## Crystals that contain sulfur: effective electron mass and effective hole mass

For 14 crystals that contain sulfur, the effective electron mass and effective hole mass were calculated with PBEsol, using SIESTA, and the results are collected in the table. Structural relaxation was not part of these runs. It had been done before, with r2SCAN. Unlike the other columns, the mean atomic mass needs no calculation. It is fixed by the chemical formula.

| crystal | mean atomic mass (u) | electron mass (mₑ) | hole mass (mₑ) |
|---|---|---|---|
| K2MnS2 (Ibam) | 39.5 | 4.118 | 1.01 |
| ZnS (P6_3mc) | 48.7 | 0.173 | 0.41 |
| Mg4Ga2Ag2Se3S5 (P1) | 53.1 | 0.179 | 1.21 |
| Mg2GaAgSe2S2 (Pmn2_1) | 56.0 | 0.170 | 0.92 |
| Mg4Hg2SeS5 (P3m1) | 61.5 | 0.129 | 0.28 |
| Mg4Ga2Ag2Se7S (Pm) | 64.8 | 0.148 | 0.52 |
| MgCd5S6 (P31m) | 64.9 | 0.152 | 0.43 |
| Mg5Te4S (I-4m2) | 66.4 | 0.195 | 0.46 |
| Ga2HgS4 (I-4) | 66.9 | 0.196 | 0.43 |
| ZrHf2SnS8 (I-42m) | 68.6 | 0.512 | 0.57 |
| Cd12TeSe2S9 (P31m) | 80.1 | 0.095 | 0.28 |
| Zn3Cd3Te4SeS (P1) | 96.2 | 0.070 | 0.16 |
| Zn3Cd3Te4SeS (Pm) | 96.2 | 0.068 | 0.15 |
| Hg2Pb4SeS5 (P3m1) | 122.4 | 0.123 | 0.87 |

In the effective hole mass column, the top value is found for Mg4Ga2Ag2Se3S5 and the bottom value for Zn3Cd3Te4SeS (Pm), 1.21 mₑ and 0.15 mₑ respectively. Crystals with a larger effective electron mass tend to have a larger effective hole mass as well. Compare ZnS with Hg2Pb4SeS5: although ZnS has the larger effective electron mass, 0.173 mₑ as opposed to 0.123 mₑ, its effective hole mass (0.41 mₑ) is smaller than that of Hg2Pb4SeS5 (0.87 mₑ). A mean effective hole mass of 0.88 mₑ is found for the 3 crystals that contain silver, compared with 0.46 mₑ for all others. Although ZnS (0.173 mₑ) and Mg2GaAgSe2S2 (0.170 mₑ) hardly differ in effective electron mass, the effective hole mass is 0.41 mₑ for the first and 0.92 mₑ for the second.